**Results on volume per atom, minimum direct gap and density for crystals that contain lanthanum**

Calculations with Quantum ESPRESSO at the PBE level have now been completed for 20 crystals that contain lanthanum, and the table gives their volume per atom, minimum direct gap and density. Mean atomic masses were taken from the formulas, not from the calculations.

| crystal | structure | volume per atom (Å³) | minimum direct gap (eV) | density (g/cm³) | mean atomic mass (u) |
|---|---|---|---|---|---|
| LaAgTeSe | P2_1/c | 27.2 | 0.7 | 6.916 | 113 |
| LaAgTeS | P2_1/c | 25.8 | 0.7 | 6.552 | 102 |
| NaLiLa2Se4 | P4/mmm | 27.5 | 0.7 | 4.702 | 78 |
| La4S3N2 | Pnnm | 24.1 | 1.7 | 5.210 | 76 |
| La2ZrPbO6 | R-3 | 16.8 | 2.8 | 6.640 | 67 |
| LaTaO4 | P2/c | 14.0 | 4.2 | 7.586 | 64 |
| KLaHf2O6 | Fm-3m | 14.2 | 2.8 | 7.385 | 63 |
| NaLaHf2O6 | Fm-3m | 13.9 | 2.7 | 7.363 | 61 |
| La3YO6 | P3m1 | 16.0 | 4.0 | 6.257 | 60 |
| La3Sc2InN6 | P3m1 | 15.2 | 0.6 | 6.405 | 59 |
| La3ScO6 | R-3 | 16.7 | 4.1 | 5.532 | 56 |
| RbSrLaTeO6 | F-43m | 16.1 | 2.9 | 5.517 | 54 |
| La2ScGaO6 | P4/mmm | 12.7 | 2.9 | 6.379 | 49 |
| LaLuAl2O6 | Pmma | 10.6 | 4.4 | 7.261 | 46 |
| La2LuAl3O9 | Cmmm | 10.7 | 3.7 | 7.040 | 45 |
| La2ScAlO6 | R-3 | 12.3 | 4.4 | 6.002 | 45 |
| Na2LaYO4 | C2/m | 15.4 | 4.0 | 4.546 | 42 |
| LaYSc2O6 | P4/mmm | 13.2 | 2.6 | 5.208 | 41 |
| La2YAl3O9 | P-3m1 | 10.8 | 3.5 | 6.039 | 39 |
| LaScAl2O6 | P3m1 | 11.5 | 3.0 | 4.821 | 33 |

For volume per atom, the range runs from 10.6 Å³ for LaLuAl2O6 up to 27.5 Å³ for NaLiLa2Se4. With some exceptions, the crystals whose volume per atom is larger also show a higher mean atomic mass. Against this trend, La3ScO6 has a larger volume per atom than LaTaO4 (16.7 Å³ and 14.0 Å³), but its mean atomic mass of 56 u is lower than the 64 u of LaTaO4. Averaged over the 15 crystals that contain oxygen, the volume per atom is 13.7 Å³, compared with 24.0 Å³ for all others. For LaAgTeSe and NaLiLa2Se4, the volume per atom is about the same (27.2 Å³, 27.5 Å³), while the mean atomic mass differs clearly (113 u, 78 u).

Densities from PBE are usually slightly too low, since the volumes it gives are slightly larger than measured. Whether each of these crystals can actually be made is not shown by such calculations. Some of them exist only on paper.